# Results for crystals of four elements: volume per atom and formation energy

We calculated volume per atom and formation energy for 14 crystals of four elements. The method was PET-OMAD-S and the program was UPET 0.3.1. The results are collected in the table below.

```
crystal      structure  volume per atom (Å³)  formation energy (eV/atom)
MgZn2CdS4         P3m1                  21.4                      -0.903
GaIn3Bi2As2        R3m                  31.4                      -0.045
Ca6P3Br2Cl        P31m                  28.7                      -1.617
AlB3Sb2N2         Pmm2                  13.8                       0.207
ZrHf3Ti2N6        C2/m                  10.8                      -1.928
Ga8Bi2SbP5         R3m                  23.6                      -0.164
InB2Bi2As           Cm                  22.0                       0.484
CsPbI2Br          Pmmm                  43.7                      -1.198
In4CdAs4S          R3m                  27.6                      -0.272
Al3InAs2P2       P-4m2                  22.8                      -0.418
Cs2SnPbBr6      P4/mmm                  39.3                      -1.364
Y4AlPd4Bi         P4/m                  21.3                      -0.882
AlGa3Bi3P           Cm                  28.4                       0.000
GaInSeS             Pm                  22.6                      -0.501
```

We find no clear trend connecting formation energy and volume per atom for these crystals.

Calculations of this kind do not show whether all of these crystals can be made. Some of them exist only on paper.